# Calculated change in volume per atom and distance to the site's neighbours of iron-doped crystals

The table below summarises the change in volume per atom and distance to the site's neighbours of 18 iron-doped crystals. All values were obtained from CHGNet 0.3.0 calculations performed in the chgnet package.

```
crystal     crystal structure                                                               defect  change in volume (%)  mean distance to neighbours (Å)
Ti2CoNiO6                  R3                                           Fe-doped, cell of 40 atoms                  0.37                            2.144
TiPN3                    Amm2                                           Fe-doped, cell of 30 atoms                 −1.60                            1.929
Si                    diamond                                           Fe-doped, cell of 32 atoms                 −1.15                            2.126
BaTiO3                    R3m                                           Fe-doped, cell of 35 atoms                 −0.79                            2.019
Ga2O3                    C2/m                                           Fe-doped, cell of 40 atoms                  0.32                            2.048
V3Pt                    Pm-3n                                           Fe-doped, cell of 32 atoms                 −0.97                            2.764
Al4Co2CuIr               R-3m                                           Fe-doped, cell of 32 atoms                 −0.38                            2.475
GaIr                CsCl type                                           Fe-doped, cell of 32 atoms                 −0.63                            2.609
Mg3BN3               P6_3/mmc                                           Fe-doped, cell of 42 atoms                 −0.52                            2.043
BaSrTi2O6                P4mm                                           Fe-doped, cell of 40 atoms                 −0.05                            2.048
AlGa4As5                  R3m                                           Fe-doped, cell of 30 atoms                 −0.77                            2.262
CuAuSn8                  C222                                           Fe-doped, cell of 40 atoms                 −0.95                            2.674
MnNi3              Cu3Au type                                           Fe-doped, cell of 32 atoms                  0.17                            2.514
SiGeO4                   Cmmm                                           Fe-doped, cell of 24 atoms                  1.09                            1.951
CoF2                 P4_2/mnm  Fe-doped, −1.6% biaxial strain in the (001) plane, cell of 24 atoms                  0.81                            2.089
Ga2InN3                  P3m1                                           Fe-doped, cell of 24 atoms                  0.06                            1.963
BaCu3O4                  Cmmm                                           Fe-doped, cell of 32 atoms                  0.74                            2.003
SnO2                     Pa-3                                           Fe-doped, cell of 24 atoms                 −2.06                            2.079
```

The distance to the site's neighbours and the change in volume per atom do not appear to be related in any systematic way here. The distance to the site's neighbours is largest for Fe-doped V3Pt, at 2.764 Å, and smallest for Fe-doped TiPN3, at 1.929 Å.